Computed shear modulus, minimum optical phonon frequency and Debye temperature, crystals of space group I-4m2

I used LAMMPS 22 Jul 2025 with Stillinger-Weber to calculate the shear modulus, minimum optical phonon frequency and Debye temperature of the 10 crystals of space group I-4m2 in this table.

| crystal | shear modulus (GPa) | min. optical phonon at Γ (cm⁻¹) | elastic Debye temperature (K) |
|---|---|---|---|
| Hg5Te4Se | 15.04 | 29.9 | 142.58 |
| Hg5Te3Se2 | 15.75 | 30.7 | 147.27 |
| Hg3Se2S | 20.38 | 54.6 | 176.65 |
| ZnCd4Te4Se | 21.50 | 40.4 | 202.36 |
| Hg5SeS4 | 22.94 | 40.2 | 194.04 |
| Zn4CdS5 | 26.16 | 56.0 | 301.02 |
| CdHg4S5 | 27.25 | 45.2 | 222.88 |
| Cd5TeSe4 | 27.71 | 49.1 | 236.30 |
| Zn5Se4S | 29.89 | 61.1 | 288.48 |
| Cd3Se2S | 34.25 | 87.5 | 276.73 |

- The minimum optical phonon frequency ranges from 29.9 cm⁻¹ for Hg5Te4Se to 87.5 cm⁻¹ for Cd3Se2S.
- Sorting by minimum optical phonon frequency roughly sorts by Debye temperature too, since higher minimum optical phonon frequencies tend to come with higher Debye temperatures.
- Hg3Se2S and ZnCd4Te4Se go against this. Hg3Se2S has the higher minimum optical phonon frequency of the two, 54.6 cm⁻¹ compared with 40.4 cm⁻¹, but its Debye temperature, 176.65 K, is lower than the 202.36 K of ZnCd4Te4Se.
- The 6 crystals that contain sulfur have a mean minimum optical phonon frequency of 57.4 cm⁻¹, the others one of 37.5 cm⁻¹.